Here I report calculated minimum direct gap and electron affinity for 14 sheets that contain germanium. All values come from LDA calculations carried out in PySCF. Before these calculations, I relaxed the crystal structures with a different method, rev-vdW-DF2.

| crystal | form | minimum direct gap (eV) | electron affinity (eV) |
|---|---|---|---|
| GeSnSeS | 2 layers | 0.9 | 4.27 |
| GeSnO2 | single layer | 2.1 | 4.08 |
| Ge2Sb2Se5 | single layer | 0.7 | 4.82 |
| Ge2Bi3SbTe8 | 2 layers | 0.6 | 4.46 |
| GeC | turned 180°, C over Ge | 2.0 | 3.00 |
| GeSnTe2 | single layer | 0.7 | 4.02 |
| Ge2SeS | single layer | 1.3 | 3.87 |
| Ge2TeSe | single layer | 0.7 | 3.85 |
| GeI2 | 3 layers | 2.1 | 4.22 |
| GeSnBi4Te8 | 2 layers | 0.6 | 4.59 |
| GeSb2Te4 | 2 layers | 0.3 | 3.66 |
| GeSnSb4Te8 | single layer | 0.8 | 4.43 |
| GeSe | 5 layers | 0.8 | 4.20 |
| Ge2Sb2S5 | single layer | 0.7 | 5.00 |

The electron affinity ranges from 3.00 eV for GeC to 5.00 eV for Ge2Sb2S5. Sorting the crystals by electron affinity reveals no clear pattern in the minimum direct gap. Although the electron affinity of GeSnO2 (4.08 eV) is close to that of GeSnTe2 (4.02 eV), their minimum direct gaps differ markedly, at 2.1 eV and 0.7 eV.